This entry records the density and volume per atom of 14 crystals that contain magnesium. The values came from PBE calculations run in VASP 6.6.1. Mean atomic mass was not a result of the runs. It was worked out from each formula.

```
crystal             density (g/cm³)  mean atomic mass (u)  volume per atom (Å³)
Mg2B (cubic Laves)             1.71                 19.81                 19.24
Li3MgCl3 (Cmm2)                1.79                 21.64                 20.11
Mg3BeS (P-31m)                 1.96                 22.80                 19.36
Mg3O (I4/mmm)                  2.20                 22.23                 16.79
Mg2Si3 (C2/m)                  2.28                 26.57                 19.33
Mg3Zn2O (Cmmm)                 2.90                 36.61                 20.93
Mg5SnN2 (P1)                   3.15                 33.53                 17.69
MgZn4O (P-3m1)                 3.92                 50.30                 21.31
Mg3Sn2N2 (Immm)                4.46                 48.34                 18.00
MgPtS3 (P-6m2)                 4.83                 63.11                 21.72
MgSe5 (F-43m)                  5.14                 69.86                 22.55
MgSn2N2 (P-4m2)                5.27                 57.95                 18.25
MgPtS3 (Pmm2)                  5.95                 63.11                 17.61
MgReP3 (Immm)                  6.24                 60.69                 16.14
```

In this table, knowing the density of a crystal said little about its volume per atom. Density is mean atomic mass over volume per atom. In units of u and Å³ this ratio, multiplied by 1.6605, gives the density in g/cm³. The volume per atom was largest for MgSe5 (22.55 Å³) and smallest for MgReP3 (16.14 Å³).